Mean nearest-neighbour distances for a set of crystals of space group Cm

Calculations with SevenNet-l3i5+D3(BJ) in SevenNet were carried out for 16 crystals of space group Cm, and the resulting mean nearest-neighbour distances are collected in the table. No calculation is needed for the mean atomic mass, which is fixed by the formula of each crystal.

```
crystal       mean atomic mass (u)  mean nearest-neighbour distance (Å)
Al2SiGeO7                       24                                1.708
Ta3VN4O4                        59                                1.904
Ta3NbN4O4                       63                                1.955
MgZnO2                          30                                1.976
Ti2SnPb3O9                      65                                2.048
Ga5InAsP5                       58                                2.331
Ga4In2SeS5                      62                                2.400
W2MoS6                          73                                2.400
AlGa3As3P                       61                                2.401
Ga3InSbAs3                      84                                2.504
AlGa2InSbAs3                    78                                2.513
GaIn7Se8                        94                                2.622
Mg3Hg2Te3S2                     92                                2.655
Zn5CdTe6                       100                                2.656
In6Te2Se3S                     101                                2.712
BiSb3Te3Se3                    119                                2.883
```

- On the whole, mean atomic mass increases along with mean nearest-neighbour distance: where the mean nearest-neighbour distance is larger, the mean atomic mass is usually higher too.
- A counterexample is given by Ga5InAsP5 and Ta3NbN4O4. Although Ga5InAsP5 has the larger mean nearest-neighbour distance (2.331 Å against 1.955 Å), a lower mean atomic mass is obtained for it (58 u against 63 u).
- The largest mean nearest-neighbour distance in the table is found for BiSb3Te3Se3 (2.883 Å), and the smallest mean nearest-neighbour distance for Al2SiGeO7 (1.708 Å).